For 9 crystals of space group C2/m we compute the bulk modulus, band gap and Poisson's ratio with PBEsol, using VASP 6.6.1, and collect the results in the table below. Band gaps calculated with PBEsol are usually smaller than measured ones.

```
crystal     bulk modulus (GPa)  band gap (eV)  Poisson's ratio
Sc2GaIn3N6                 195          1.619             0.27
Ga2Si2O7                   185          3.651             0.35
In2Cu3RhO6                 148          0.688             0.38
Ca2MgC3N6                   83          3.574             0.37
Sr2PtSeO6                   64          2.001             0.30
Mg6TeSe5                    62          1.347             0.23
Mg6Te4SeS                   55          0.407             0.23
Ba4Sr2H3N3                  37          1.703             0.25
ZrW2O8                      27          2.940             0.17
```

In this table the Poisson's ratio and the band gap show no clear relation. For the 3 crystals that contain selenium, the band gap averages 1.252 eV. The remaining crystals average 2.362 eV.